Below are the Poisson's ratio, elastic constant C12, mean nearest-neighbour distance and density of 10 crystals of space group Fm-3m. These were computed, not measured. We used PET-MAD-S 1.6 as run in UPET.

| crystal | Poisson's ratio | C12 (GPa) | mean nearest-neighbour distance (Å) | density (g/cm³) |
|---|---|---|---|---|
| AlIr7 | 0.24 | 182 | 2.712 | 20.20 |
| InPd7 | 0.38 | 141 | 2.792 | 11.59 |
| AlRh7 | 0.26 | 172 | 2.681 | 11.39 |
| Ba2TaBiO6 | 0.30 | 60 | 2.230 | 7.95 |
| BaSrSn6 | 0.30 | 32 | 3.477 | 6.54 |
| Li3Au | 0.37 | 35 | 2.710 | 5.90 |
| Cs2CdPbBr6 | 0.31 | 13 | 3.042 | 4.69 |
| Cs2RbBiH6 | 0.25 | 5 | 2.480 | 4.06 |
| Cs2AgAsCl6 | 0.31 | 21 | 2.769 | 3.86 |
| Li6CdCl8 | 0.25 | 21 | 2.592 | 2.61 |

AlIr7 had the highest elastic constant C12 in the table, 182 GPa. Cs2RbBiH6 had the lowest, 5 GPa. We saw a tendency in the table. Where the density was higher, the elastic constant C12 was mostly higher too. Cs2RbBiH6 went against this. Its density was higher than that of Li6CdCl8 (4.06 g/cm³ against 2.61 g/cm³). Yet its elastic constant C12 was lower: 5 GPa against 21 GPa. The 3 crystals that contain caesium had a mean elastic constant C12 of 13 GPa. The others averaged 92 GPa.